The table below lists the bulk modulus, static permittivity and longitudinal speed of sound of 9 crystals of space group C2, as they were calculated with PBEsol in VASP 6.6.1.

```
crystal      bulk modulus (GPa)  static relative permittivity  longitudinal speed of sound (km/s)
ZrSi3Ge2N8               186.82                          13.6                                 8.1
HfSi3Ge2N8               185.50                          13.0                                 7.4
LuScSi2O7                160.21                           9.6                                 7.1
Cu2B2SeS3                120.93                          10.0                                 6.6
MgZn3Si4O12               91.72                           8.0                                 6.5
MgZn2Cd3S6                65.98                           9.0                                 4.7
Al2Au2SeS3                51.15                          13.4                                 3.5
Na5LiBr2Cl4               25.05                          11.6                                 4.1
HfTiSe2S2                 12.78                           9.8                                 2.3
```

The bulk modulus and the longitudinal speed of sound went largely together: a higher bulk modulus usually came with a higher longitudinal speed of sound. One exception was Al2Au2SeS3: its bulk modulus was higher than that of Na5LiBr2Cl4 (51.15 GPa against 25.05 GPa), yet its longitudinal speed of sound, 3.5 km/s, was lower than the 4.1 km/s of Na5LiBr2Cl4. Such calculations left open whether all these crystals could be made. Some of them had never existed except on paper.